### Computed change in volume per atom and density of states near the Fermi level of point defects in crystals that contain titanium

The table lists 17 point defects in crystals that contain titanium. For each, it gives the change in volume per atom and density of states near the Fermi level. The values were calculated with PBEsol in the unnamed code.

```
crystal     crystal structure                                                             defect  change in volume (%)  DOS within 0.4 eV of the Fermi level (states/eV per atom)
TiNb2Mo3               P4/mmm                                         Cr-doped, cell of 24 atoms                  -1.5                                                      0.962
Ti4NiRu5               P4/mmm                                                             10% Fe                  -0.7                                                      0.691
ZrHfTiN3                 P3m1                                                           11.1% Sc                  -0.3                                                      0.327
Ti2SiGe                  Pmmm                                         Zn-doped, cell of 32 atoms                  -0.2                                                      0.632
TiAl2                    Cmmm                                         Ta-doped, cell of 36 atoms                   0.1                                                      0.468
Ti2BrN                  P-6m2  C-doped, −1% biaxial strain in the (0001) plane, cell of 36 atoms                   0.1                                                      0.584
Hf2Ti3C2N3                R3m                                         Zr-doped, cell of 40 atoms                   0.2                                                      0.304
Ti2CN                    C2/m                                                            12.5% O                   0.2                                                      0.323
Hf4Ti3N7                 R-3m                                                            14.3% O                   0.3                                                      0.382
TiNbGe2                  Amm2                                                           11.1% Ag                   0.6                                                      0.637
HfTiW2Si4                  Pm                                         As-doped, cell of 32 atoms                   0.6                                                      0.531
TiFe2Sn               Heusler                                                             25% Co                   0.6                                                      0.518
Ti3WSi8                  Amm2                                         In-doped, cell of 36 atoms                   1.6                                                      0.394
Ti3NiSi4                   Pm                                                             25% Ge                   1.8                                                      0.549
Ti2MnFeO6                  R3                                         Zr-doped, cell of 40 atoms                   1.9                                                      0.419
Ti4Si3Ge                 Fmmm                                                           16.7% As                   2.7                                                      0.628
LiTi2O4                spinel                                                           6.25% Cl                   3.5                                                      0.421
```

LiTi2O4 with 6.25% Cl had the largest change in volume per atom in the table, 3.5 %. Cr-doped TiNb2Mo3 had the smallest, -1.5 %. Change in volume per atom and density of states near the Fermi level showed no clear relation in this table.